### Table: elastic constant C13, Poisson's ratio, band gap and elastic constant C44 of crystals of three elements

Below: elastic constant C13, Poisson's ratio, band gap and elastic constant C44 for 16 crystals of three elements, as calculated with r2SCAN+D3(BJ) in GPAW.

| crystal | C13 (GPa) | Poisson's ratio | band gap (eV) | C44 (GPa) |
|---|---|---|---|---|
| AlBAs2 (R3m) | 43.75 | 0.22 | 0.8 | 58 |
| Li3BrCl2 (I4/mmm) | 19.65 | 0.22 | 6.7 | 25 |
| SnSeS (P-3m1) | 12.12 | 0.24 | 0.9 | 10 |
| ZrHfS4 (P3m1) | 9.48 | 0.25 | 1.3 | 7 |
| HfPtS4 (P3m1) | 13.91 | 0.25 | 1.0 | 9 |
| HfTiS4 (P3m1) | 10.03 | 0.25 | 0.6 | 8 |
| Al2TeSe (P6_3mc) | 8.46 | 0.25 | 1.3 | 8 |
| TaPtSe4 (P-3m1) | 19.32 | 0.25 | 0.0 | 14 |
| GaAlP2 (P-4m2) | 68.31 | 0.26 | 1.9 | 69 |
| GeBiTe3 (P-31m) | 11.64 | 0.27 | 0.5 | 10 |
| SiBiTe3 (P-31m) | 10.39 | 0.27 | 0.9 | 9 |
| Zn4TeS3 (P3m1) | 40.52 | 0.30 | 0.8 | 26 |
| LaInTe3 (P3m1) | 18.21 | 0.31 | 0.7 | 11 |
| NaHgP (P6_3mc) | 7.17 | 0.31 | 0.0 | 5 |
| LiInTe2 (I-42d) | 24.56 | 0.32 | 2.0 | 18 |
| HgCdTe2 (P3m1) | 28.03 | 0.36 | 0.3 | 11 |

Crystals with a higher elastic constant C44 mostly had a higher elastic constant C13 as well. One case ran the other way: Li3BrCl2, with the higher elastic constant C44 (25 GPa against 11 GPa for HgCdTe2), had an elastic constant C13 of 19.65 GPa, lower than the 28.03 GPa of HgCdTe2. Another exception was found for GeBiTe3 and HfPtS4. GeBiTe3 showed a higher elastic constant C44 than HfPtS4, 10 GPa against 9 GPa, while its elastic constant C13 was lower, 11.64 GPa against 13.91 GPa.